For 9 crystals that contain germanium, the Young's modulus, elastic constant C13 and density were calculated with SevenNet-l3i5, using SevenNet 0.13.0, and are summarised in the table.

| crystal | structure | Young's modulus (GPa) | C13 (GPa) | density (g/cm³) |
|---|---|---|---|---|
| MgAu4Ge | P-6m2 | 15 | 85.94 | 13.5 |
| PdPtGe | P-62m | 62 | 142.48 | 13.1 |
| Hf3Co3Si2Ge | P-6 | 160 | 153.04 | 10.6 |
| Co3PtSi3Ge | R3 | 127 | 172.91 | 9.0 |
| Co3NiSi3Ge | R3 | 170 | 156.72 | 7.2 |
| Zr3Co3Si2Ge | P-6 | 156 | 143.25 | 7.1 |
| Nb2GeC | P3m1 | 69 | 113.92 | 6.6 |
| Ge3Sn3As8 | R3 | 17 | 18.81 | 5.2 |
| SrGa2Ge2O8 | P-3 | 79 | 46.91 | 4.1 |

For Co3PtSi3Ge, an elastic constant C13 of 172.91 GPa is obtained, the highest in the table. The lowest, 18.81 GPa, is obtained for Ge3Sn3As8. The elastic constant C13 and the Young's modulus tend to rise together, with a higher elastic constant C13 usually accompanied by a higher Young's modulus.

One departure from this is found for PdPtGe compared with SrGa2Ge2O8. The elastic constant C13 is higher for PdPtGe (142.48 GPa against 46.91 GPa), but the Young's modulus is lower (62 GPa against 79 GPa). A further exception is found for Co3PtSi3Ge and Hf3Co3Si2Ge: Co3PtSi3Ge has the higher elastic constant C13 (172.91 GPa against 153.04 GPa), yet its Young's modulus is lower (127 GPa against 160 GPa). Although the elastic constant C13 is almost equal for PdPtGe and Zr3Co3Si2Ge (142.48 GPa against 143.25 GPa), the Young's modulus differs clearly, at 62 GPa and 156 GPa.